Crystals with the zinc-blende structure: elastic constant C11 and Debye temperature

Here are 14 crystals with the zinc-blende structure with their elastic constant C11 and Debye temperature. These values come from r2SCAN+D3(BJ) calculations run in VASP 6.6.1. The mean atomic mass isn't a calculated result. It follows directly from the chemical formula.

| crystal | C11 (GPa) | mean atomic mass (u) | elastic Debye temperature (K) |
|---|---|---|---|
| SiC | 418.89 | 20.05 | 1201 |
| BP | 369.22 | 20.89 | 1111 |
| BAs | 294.22 | 42.87 | 706 |
| SnC | 222.35 | 65.36 | 483 |
| BSb | 200.78 | 66.28 | 485 |
| GaP | 145.48 | 50.35 | 457 |
| AlP | 140.08 | 28.98 | 569 |
| GaAs | 119.76 | 72.32 | 348 |
| AlAs | 119.64 | 50.95 | 408 |
| AlSb | 87.91 | 74.37 | 298 |
| GaSb | 85.62 | 95.74 | 260 |
| InAs | 84.91 | 94.87 | 249 |
| InSb | 65.66 | 118.29 | 204 |
| CdTe | 53.22 | 120.00 | 160 |

- The elastic constant C11 ranges from 53.22 GPa for CdTe up to 418.89 GPa for SiC.
- There is a general tendency for the elastic constant C11 to be higher when the Debye temperature is higher, but it is a tendency, not a strict rule.
- For AlP and SnC, the Debye temperature is 569 K and 483 K, and the elastic constant C11 is 140.08 GPa and 222.35 GPa. Here the crystal with the higher Debye temperature has the lower elastic constant C11, against the tendency.